Crystals that contain aluminium: computed effective electron mass, density, mean nearest-neighbour distance and minimum direct gap

Calculations with MS2 in VASP 6.6.1 were carried out for 13 crystals that contain aluminium, and the resulting effective electron mass, density, mean nearest-neighbour distance and minimum direct gap are collected in the table.

| crystal | structure | electron mass (mₑ) | density (g/cm³) | mean nearest-neighbour distance (Å) | minimum direct gap (eV) |
|---|---|---|---|---|---|
| AlB2N3 | I-4m2 | 0.428 | 3.462 | 1.6445 | 4.022 |
| AlN | wurtzite | 0.297 | 3.286 | 1.8853 | 4.653 |
| Sc2AlGaO6 | R3 | 2.432 | 4.516 | 1.9421 | 4.907 |
| LuYAl2O6 | R32 | 1.127 | 6.926 | 1.9465 | 5.689 |
| Sc2AlInO6 | R3 | 0.477 | 4.909 | 1.9836 | 4.223 |
| YAlO3 | cubic perovskite | 0.456 | 5.472 | 1.9910 | 3.838 |
| ScAl2In2N5 | R3m | 0.197 | 4.990 | 1.9930 | 1.225 |
| Y2ScAl2N5 | R3m | 0.299 | 4.060 | 2.0206 | 2.702 |
| AlBP2 | P3m1 | 0.301 | 2.614 | 2.0818 | 1.884 |
| Sc3AlGaN5 | Cm | 0.394 | 4.785 | 2.1279 | 1.793 |
| Sc3AlInN5 | Cm | 0.496 | 5.196 | 2.1727 | 1.810 |
| Sc3AlInN5 | R3m | 0.482 | 5.212 | 2.2080 | 1.971 |
| Al3InSbP3 | Pmm2 | 0.306 | 3.594 | 2.4454 | 1.259 |

Where a crystal has a larger minimum direct gap than another, its mean nearest-neighbour distance is in most cases smaller. An exception is found for Sc3AlInN5 (R3m) and ScAl2In2N5: Sc3AlInN5 (R3m) has the larger minimum direct gap of the two (1.971 eV against 1.225 eV), yet its mean nearest-neighbour distance is larger (2.2080 Å against 1.9930 Å). The smallest minimum direct gap is obtained for ScAl2In2N5 (1.225 eV) and the largest minimum direct gap for LuYAl2O6 (5.689 eV). When only the 4 crystals that contain oxygen are considered, the mean minimum direct gap is 4.664 eV. The rest average 2.369 eV. It cannot be concluded from such calculations that every one of these crystals can be synthesised. Some are known only as hypothetical structures.